**Calculated formation energy and mean nearest-neighbour distance of crystals that contain titanium**

We calculated the formation energy and mean nearest-neighbour distance of 11 crystals that contain titanium with PET-MAD-S 1.6, using UPET, and the results are listed below. The mean atomic mass does not come out of the calculations but follows from the chemical formula.

| crystal | mean atomic mass (u) | formation energy (eV/atom) | mean nearest-neighbour distance (Å) |
|---|---|---|---|
| CaTiF6 (Fm-3m) | 25.2 | -3.9336 | 1.918 |
| Ti4NbN5 (I4/m) | 35.4 | -1.8289 | 2.097 |
| Hf2TiMoN2 (Amm2) | 88.1 | -1.2163 | 2.091 |
| TiWN2 (P-6m2) | 64.9 | -1.0392 | 2.135 |
| ZrTi2C3 (I4/mmm) | 37.2 | -0.9729 | 2.156 |
| TiSi2 (Fddd) | 34.7 | -0.5263 | 2.519 |
| Ti2Rh (I4/mcm) | 66.2 | -0.5061 | 2.632 |
| TiWC (Cmmm) | 81.2 | -0.4593 | 2.067 |
| TiSi2 (I4/mmm) | 34.7 | -0.3341 | 2.621 |
| Ti2W3 (Fmmm) | 129.5 | -0.0636 | 2.731 |
| ZrTi (Pmmn) | 69.5 | 0.0803 | 3.044 |

If you compare pairs of crystals, the one with the higher formation energy mostly also has the larger mean nearest-neighbour distance. Not every pair follows this. For TiWC the formation energy is -0.4593 eV/atom and the mean nearest-neighbour distance is 2.067 Å. For TiWN2 they are -1.0392 eV/atom and 2.135 Å. So the higher formation energy here comes with the smaller mean nearest-neighbour distance. Among these crystals, ZrTi has the highest formation energy (0.0803 eV/atom) and CaTiF6 the lowest (-3.9336 eV/atom).